## Table of formation energy and volume per atom for crystals of three elements

The table lists the formation energy and volume per atom of 9 crystals of three elements. All values were calculated with PBE in VASP 6.6.1.

| crystal | structure | formation energy (eV/atom) | volume per atom (Å³) |
|---|---|---|---|
| SrZrO3 | Imma | -3.315 | 14.2 |
| LaSc3N4 | Cmmm | -1.583 | 13.3 |
| Mg2NF | P-3m1 | -1.562 | 12.0 |
| Cu2SiO3 | Cmc2_1 | -1.467 | 12.6 |
| LiFeAs | P4/nmm | -0.440 | 14.6 |
| Ni3Se2S | P3m1 | -0.231 | 17.4 |
| PrFe4Bi12 | Immm | 0.074 | 26.6 |
| Si4Ge3C | P3m1 | 0.293 | 18.9 |
| V6ZnAg6 | R-3m | 0.477 | 16.9 |

The volume per atom is largest for PrFe4Bi12, with 26.6 Å³. It is smallest for Mg2NF, with 12.0 Å³. In this table, the volume per atom tends to be larger where the formation energy is higher. Compare Mg2NF with SrZrO3. The formation energy of Mg2NF is higher, at -1.562 eV/atom versus -3.315 eV/atom. Its volume per atom, at 12.0 Å³ versus 14.2 Å³, is smaller all the same.